The following entries cover 12 crystals that contain tungsten. Their Debye temperature and density are calculated values, obtained with PBEsol in VASP.

```
crystal          structure  elastic Debye temperature (K)  density (g/cm³)
Au7W                 Fm-3m                         139.68             19.3
W5Mo3                  R32                         376.48             15.8
Ta2W3CN4             P-6m2                         517.27             15.6
CrW              CsCl type                         429.82             14.6
W3P2N                  R32                         386.00             13.4
AgWO3     cubic perovskite                         367.90              9.5
HfTiW2O8              Cmmm                         516.53              8.9
WP2                  P-6m2                         415.17              8.4
ZnCdW2O8                P2                         340.75              7.9
BaW2O6               P-31m                         235.58              7.3
Ba2CaWO6              I4/m                         371.08              6.8
WSi3C4               P-43m                         615.56              5.9
```

The values give no sign of a systematic link between the Debye temperature and the density.